## Work function and density of states near the Fermi level of films with (100) faces

r2SCAN+SOC calculations in the unnamed plane-wave code give the work function and density of states near the Fermi level of the 15 films with (100) faces listed here. The structures were relaxed beforehand with PBEsol.

```
crystal	crystal structure	film	work function (eV)	DOS within 0.2 eV of the Fermi level (states/eV per atom)
Pt4SiGe(100)	C2/m	13.3 Å	5.022	0.3
ThAg2SnP2O2(100)	–	8 Å, Sn at the surface	4.954	0.6
Ni4SiGe(100)	Pmn2_1	5.6 Å	4.882	0.6
InSb(100)	I-4m2	5.8 Å	4.471	0.4
CuAg2Sn(100)	P2_1/m	9.8 Å	4.429	0.3
W3Si5Ge(100)	Fmm2	6.8 Å	4.344	0.7
Ta2CN(100)	Imm2	4.5 Å	4.247	0.7
Sn4Pb(100)	I-4m2	7.0 Å	4.206	0.3
YRu2P2(100)	I4/mmm	10.0 Å	4.182	0.5
SrRu2As2(100)	I4/mmm	8.3 Å	4.006	0.8
TaMo2(100)	Fmmm	4.8 Å	3.975	1.3
Zr3Hf2N5(100)	C2/m	4.6 Å	3.939	0.2
HfVB2(100)	Pmn2_1	9.2 Å	3.812	0.5
ZrTaCu(100)	I4mm	7.2 Å	3.808	1.0
Na3Sn(100)	I4/mmm	9.6 Å	2.925	0.5
```

The work function is largest for Pt4SiGe(100) and smallest for Na3Sn(100), at 5.022 eV and 2.925 eV. No clear link between density of states near the Fermi level and work function appears in these data. For the 3 crystals that contain germanium, the mean work function is 4.749 eV. For the rest it is 4.080 eV.